Crystals of space group I-4 that contain tellurium: lattice parameter c, formation energy, effective hole mass and effective electron mass

We calculate the lattice parameter c, formation energy, effective hole mass and effective electron mass of 6 crystals of space group I-4 that contain tellurium with PBE, running Quantum ESPRESSO, and collect the results in this table. Whether all of these crystals can be made lies outside what these calculations show. Some are known only on paper.

\begin{tabular}{lrrrr}
\hline
crystal & c (Å) & formation energy (eV/atom) & hole mass (mₑ) & electron mass (mₑ) \\
\hline
MgZnCd2Te4 & 12.961 & -0.554 & 0.223 & 0.09 \\
ZnIn2Te4 & 12.588 & -0.376 & 0.198 & 0.09 \\
ZnGaInTe4 & 12.443 & -0.375 & 0.198 & 0.10 \\
AlGaAg2Te4 & 12.288 & -0.320 & 0.157 & 0.07 \\
GaInHgTe4 & 12.201 & -0.291 & 0.157 & 0.08 \\
CsLiTeO4 & 8.200 & -1.395 & 2.896 & 0.78 \\
\hline
\end{tabular}

The formation energy varies without any clear dependence on the lattice parameter c. The mean lattice parameter c is 12.664 Å among the 3 crystals that contain zinc and 10.896 Å among the others.